### Computed volume per atom, Fermi velocity and density of states near the Fermi level for a set of crystals that contain zinc

For 10 crystals that contain zinc, the volume per atom, Fermi velocity and density of states near the Fermi level listed here were calculated with PBEsol, using GPAW 26.7.0.

```
crystal      structure  volume per atom (Å³)  mean Fermi velocity (×10⁵ m/s)  DOS within 0.2 eV of the Fermi level (states/eV per atom)
TiZn2Co        Heusler                  12.8                             3.6                                                       0.55
Li3Zn           I4/mmm                  16.1                             8.2                                                       0.39
ZnCoTe2           R-3m                  20.0                             4.3                                                       0.64
HfZn3       Cu3Au type                  15.7                             4.8                                                       0.60
TiTaZnPt          P4mm                  15.6                             3.5                                                       0.96
Sc2ZnAl        Heusler                  18.5                             3.4                                                       0.61
ZnInAs    half-Heusler                  22.9                             8.5                                                       0.32
Sc2ZnSi         P4/mmm                  17.5                             2.9                                                       0.68
ScZn2Ru        Heusler                  14.8                             3.4                                                       1.05
LiZnAuSn         F-43m                  17.2                            10.6                                                       0.24
```

Crystals with a higher density of states near the Fermi level mostly have a lower Fermi velocity. An exception appears with TiTaZnPt and Sc2ZnAl. Although TiTaZnPt has the higher density of states near the Fermi level (0.96 states/eV per atom against 0.61 states/eV per atom), its Fermi velocity of 3.5 ×10⁵ m/s is higher than the 3.4 ×10⁵ m/s of Sc2ZnAl. Among the 3 crystals that contain scandium, the mean density of states near the Fermi level is 0.78 states/eV per atom, compared with 0.53 states/eV per atom for the remaining ones.